Below are 17 crystals that contain hafnium. Their band gaps were calculated with rSCAN. The program was GPAW. Before these calculations, all structures were relaxed with r2SCAN. The mean atomic mass was not calculated. It is taken from the formula. Keep in mind that some of these crystals exist only on paper. The calculations do not show which of them can be made.

```
crystal        structure  band gap (eV)  mean atomic mass (u)
HfTaZnPt            P4mm           0.00                   155
Zr3Hf3AlSn            R3           0.00                   119
HfTaC2              C2/m           0.00                    96
HfTaC2                Cm           0.00                    96
HfC             P6_3/mmc           0.00                    95
HfTiSi2Ge2            C2           0.00                    71
HfO2            P4_2/nmc           5.28                    70
HfNiRu2Si4            Pm           0.00                    69
HfSnO4            P4/mmm           1.46                    60
Zr3HfSn4S16         P2/m           0.68                    60
BaCaZrHfO6         F-43m           3.96                    54
Sr2ZrHfO6           P4mm           4.08                    54
ZrHfGe2O6           P4mm           1.67                    51
SrCaZrHfO6         F-43m           4.06                    49
Hf4Ti2SiGeO16      P-4m2           4.28                    49
NaLaHfTiO6         F-43m           2.89                    48
HfSi3O8             Fmm2           5.43                    33
```

A similar mean atomic mass does not mean a similar band gap. HfTiSi2Ge2 and HfO2 show this. Their mean atomic masses are 71 u and 70 u, their band gaps 0.00 eV and 5.28 eV. Compare the mean atomic mass with the band gap. Where the mean atomic mass is higher, the band gap tends to be smaller. Not every pair follows the trend. For HfO2, the mean atomic mass is 70 u and the band gap is 5.28 eV. For ZrHfGe2O6, they are 51 u and 1.67 eV. So HfO2 has the higher mean atomic mass but the larger band gap. Split the table into two groups. The 9 crystals that contain oxygen have a mean band gap of 3.68 eV. The rest have a mean of 0.09 eV.